Table of elastic constant C11, mean nearest-neighbour distance, elastic constant C13 and elastic constant C12: crystals that contain copper

The table below lists the elastic constant C11, mean nearest-neighbour distance, elastic constant C13 and elastic constant C12 of 10 crystals that contain copper, as calculated with EAM in LAMMPS 22 Jul 2025.

| crystal | structure | C11 (GPa) | mean nearest-neighbour distance (Å) | C13 (GPa) | C12 (GPa) |
|---|---|---|---|---|---|
| AlCoCu2 | R3m | 135.9 | 2.5627 | 54.05 | 65.35 |
| NiCu3Pt | P3m1 | 101.8 | 2.3899 | 67.69 | 140.31 |
| Al2CuAg | R3m | 166.3 | 2.7377 | 78.45 | 88.57 |
| Ni5Cu3 | R-3m | 289.9 | 2.5108 | 84.89 | 107.74 |
| Co3NiCu8Ag4 | P3m1 | 164.4 | 2.5691 | 90.86 | 111.72 |
| CoCu2Ag | P3m1 | 170.1 | 2.5708 | 92.26 | 114.32 |
| AlCuAg | I4mm | 81.6 | 2.7146 | 94.02 | 103.25 |
| Co2Ni2CuPd | P3m1 | 251.5 | 2.5103 | 95.20 | 114.21 |
| CuAg | P4/mmm | 272.9 | 2.7383 | 109.79 | 71.16 |
| CoNiCuMo | I-4m2 | 111.3 | 2.5078 | 120.95 | 203.09 |

On the whole, the mean nearest-neighbour distance is smaller where the elastic constant C12 is higher, though the tendency is not without exceptions. Not every pair fits, however. For CoCu2Ag and Ni5Cu3 the elastic constant C12 is 114.32 GPa and 107.74 GPa, and the mean nearest-neighbour distance is 2.5708 Å and 2.5108 Å, so the higher elastic constant C12 here goes with the larger mean nearest-neighbour distance. Looking down the column for mean nearest-neighbour distance, we find the largest value for CuAg (2.7383 Å) and the smallest for NiCu3Pt (2.3899 Å).

These calculations cannot tell us whether every crystal listed can be made in practice, and several exist only on paper.